## Density and volume per atom of crystals that contain platinum

This table contains 8 crystals that contain platinum. Their density and volume per atom were computed with LAK in VASP. The column of mean atomic mass is taken from the formulae and does not depend on the calculations.

```
crystal,structure,density (g/cm³),volume per atom (Å³),mean atomic mass (u)
PtW,Pmma,20.27,15.52,189.46
InPt3,Cu3Au type,17.10,16.99,175.01
AlPt2Ir2As,P4mm,14.95,16.22,146.08
Pt2SeS,P4/mmm,11.69,17.80,125.30
Rb2PtI6,Fm-3m,5.02,41.42,125.27
MgPtSb,half-Heusler,8.88,21.27,113.72
Ga2Pt,antifluorite,10.27,18.03,111.51
CoPtMo2,I4/mmm,12.77,14.50,111.48
```

A larger volume per atom is in general accompanied by a lower density. One departure is seen for InPt3, whose volume per atom of 16.99 Å³ is larger than the 14.50 Å³ of CoPtMo2, while its density of 17.10 g/cm³ is higher than the 12.77 g/cm³ of CoPtMo2. Because density is determined by mean atomic mass and volume per atom, the larger volume per atom of InPt3 is outweighed by its heavier atoms: the mean atomic mass is 175.01 u, compared with 111.48 u for CoPtMo2. InPt3 is therefore denser than CoPtMo2. Among the crystals listed, Rb2PtI6 has the largest volume per atom, at 41.42 Å³, and CoPtMo2 the smallest, at 14.50 Å³.